**Calculated band gap, mean nearest-neighbour distance and density for crystals that contain oxygen**

Here are 10 crystals that contain oxygen with their band gap, mean nearest-neighbour distance and density. These values come from LDA calculations run in SIESTA.

| crystal | structure | band gap (eV) | mean nearest-neighbour distance (Å) | density (g/cm³) |
|---|---|---|---|---|
| NaInO | P4/mmm | 0.000 | 2.2520 | 5.4 |
| TiTaO4 | Cmmm | 0.000 | 1.9742 | 7.5 |
| LiCoO2 | R-3m | 0.847 | 1.9294 | 5.4 |
| WO2 | Pa-3 | 0.000 | 2.0159 | 12.0 |
| CoO | R-3m | 0.000 | 2.0499 | 7.4 |
| BaCaZr2O6 | P4/mmm | 3.131 | 2.2125 | 5.4 |
| Ba2NbSnO6 | P4/mmm | 0.000 | 2.1981 | 7.0 |
| GeO2 | P6_3/mmc | 2.403 | 1.7232 | 2.8 |
| Ca3P2O8 | R-3m | 5.540 | 1.7084 | 3.7 |
| NaCoO2 | R-3m | 0.693 | 2.0015 | 5.3 |

As a rough rule, crystals with a higher density here tend to have a smaller band gap, though not in every case. BaCaZr2O6 and NaCoO2 go against the trend. The density is higher for BaCaZr2O6 (5.4 g/cm³ versus 5.3 g/cm³), but the band gap of BaCaZr2O6 (3.131 eV) is larger than that of NaCoO2 (0.693 eV).

Band gaps calculated with LDA are usually smaller than measured ones.